The table gives band gaps for 8 crystals of three elements, calculated with r2SCANh in VASP. Crystal structures were relaxed with PBEsol before these calculations. Unlike the other columns, mean atomic mass follows from the formula alone.

| crystal | structure | mean atomic mass (u) | band gap (eV) |
|---|---|---|---|
| AlInO3 | R3c | 38 | 4.0 |
| K6Br3N | Fm-3m | 49 | 0.5 |
| ZrSnO3 | cubic perovskite | 52 | 2.7 |
| SnPbO3 | cubic perovskite | 75 | 3.0 |
| LiCdAs | half-Heusler | 65 | 1.0 |
| LiAlTe2 | R3m | 72 | 1.4 |
| Sc3Al2N5 | R-3m | 26 | 1.5 |
| Mg5ZnS6 | Cmmm | 32 | 2.5 |

Of the crystals listed, AlInO3 has the largest band gap (4.0 eV). The smallest belongs to K6Br3N (0.5 eV). The band gap and the mean atomic mass show no obvious connection here. The 3 crystals that contain oxygen have a mean band gap of 3.2 eV. The others average 1.4 eV.